**The shear modulus, maximum zone-centre phonon frequency without LO shift and Poisson's ratio of crystals that contain sulfur**

For 9 crystals that contain sulfur we tabulate the shear modulus, maximum zone-centre phonon frequency without LO shift and Poisson's ratio. These are computed results, obtained with LDA using CP2K.

```
crystal     structure  shear modulus (GPa)  max. phonon at Γ, no LO shift (cm⁻¹)  Poisson's ratio
TiSnSeS3         P3m1                27.73                                   368           0.2356
SnS2        CdI2 type                26.27                                   338           0.2434
SnS2            Fd-3m                30.47                                   319           0.2297
SnSeS            P3m1                23.20                                   310           0.2565
Cd2Hg2SeS3       P3m1                16.35                                   290           0.3790
GeSnSeS          P3m1                16.45                                   269           0.2823
Ge2SnS3            Cm                26.95                                   234           0.2685
As4Te4SeS        P2/m                25.83                                   229           0.2413
Sn3Se2S          Immm                35.63                                   175           0.2548
```

The highest Poisson's ratio in the table belongs to Cd2Hg2SeS3, at 0.3790, and the lowest to SnS2 (Fd-3m), at 0.2297. The Poisson's ratio and the shear modulus tend to move in opposite directions: a higher Poisson's ratio mostly goes with a lower shear modulus. Compare Ge2SnS3 with As4Te4SeS. The Poisson's ratio is 0.2685 for Ge2SnS3 and 0.2413 for As4Te4SeS, so Ge2SnS3 has the higher Poisson's ratio, but its shear modulus is higher: 26.95 GPa against 25.83 GPa.